Crystals of space group Pm that contain sulfur: minimum direct gaps

This record gives calculated minimum direct gaps for 12 crystals of space group Pm that contain sulfur. The calculations were run in PySCF 2.15.1 with LDA. The crystal structures had been relaxed with PBE+D3(BJ) beforehand. The mean atomic mass was not a result of the calculations. It followed from the chemical formula.

| crystal | minimum direct gap (eV) | mean atomic mass (u) |
|---|---|---|
| W2Mo2Se3S5 | 1.24 | 79.7 |
| W2Mo2Se5S3 | 1.13 | 87.6 |
| ZrPtSe2S2 | 0.59 | 84.7 |
| W2SeS3 | 1.28 | 90.5 |
| HfPtSe2S2 | 0.65 | 99.3 |
| Sn4SeS7 | 0.74 | 64.9 |
| TaReS4 | 1.37 | 82.6 |
| WMoSeS3 | 1.34 | 75.8 |
| W4Se5S3 | 1.17 | 102.2 |
| GeSn3Se3S5 | 0.48 | 68.8 |
| Mo4SeS7 | 1.31 | 57.3 |
| PtSnSe2S2 | 0.46 | 89.3 |

The mean atomic mass did not follow the minimum direct gap in any evident way. The minimum direct gap was largest for TaReS4 (1.37 eV) and smallest for PtSnSe2S2 (0.46 eV). The 3 crystals that contain tin had a mean minimum direct gap of 0.56 eV, the others one of 1.12 eV.